For 14 crystals that contain vanadium we calculated the mean nearest-neighbour distance and density with PET-OMAD-S in UPET 0.3.1, and the results are gathered in the table below. The mean atomic mass is included for reference and is fixed by the formula, not by any calculation.

| crystal | mean nearest-neighbour distance (Å) | mean atomic mass (u) | density (g/cm³) |
|---|---|---|---|
| ZrV2B6 (R-3m) | 1.9429 | 28.66 | 5.57 |
| Nb2VB6 (R-3m) | 1.9565 | 33.51 | 6.40 |
| VSbO4 (P4/nbm) | 1.8456 | 39.45 | 5.57 |
| HfV2SiC4 (P3m1) | 1.9445 | 44.56 | 6.24 |
| YVS4 (I4_1/amd) | 2.2359 | 44.68 | 3.18 |
| TaVC2 (R-3m) | 2.1267 | 63.98 | 10.75 |
| VPbS3 (cubic perovskite) | 2.4841 | 70.86 | 6.09 |
| NbV (CsCl type) | 2.7075 | 71.92 | 7.82 |
| VW3Si7Ge (I4mm) | 2.5614 | 72.64 | 9.02 |
| TaVH (Cm) | 1.8218 | 77.63 | 11.67 |
| TaVSe5 (Pm) | 2.3572 | 89.54 | 5.30 |
| Ta3VSe10 (Amm2) | 2.3595 | 98.82 | 5.18 |
| V4W3 (I4/mmm) | 2.6237 | 107.90 | 12.68 |
| Ta5V (P2/m) | 2.7406 | 159.28 | 15.58 |

Sorting the table by mean nearest-neighbour distance shows the mean atomic mass mostly rising with it, so crystals with a larger mean nearest-neighbour distance usually have a higher mean atomic mass. One exception to this is YVS4, which has a larger mean nearest-neighbour distance than TaVH (2.2359 Å against 1.8218 Å), yet its mean atomic mass of 44.68 u is lower than the 77.63 u of TaVH.

Looking at the mean nearest-neighbour distance, the values span from 1.8218 Å for TaVH to 2.7406 Å for Ta5V. Although the mean nearest-neighbour distance of NbV (2.7075 Å) is almost equal to that of Ta5V (2.7406 Å), the two crystals differ markedly in mean atomic mass: 71.92 u against 159.28 u.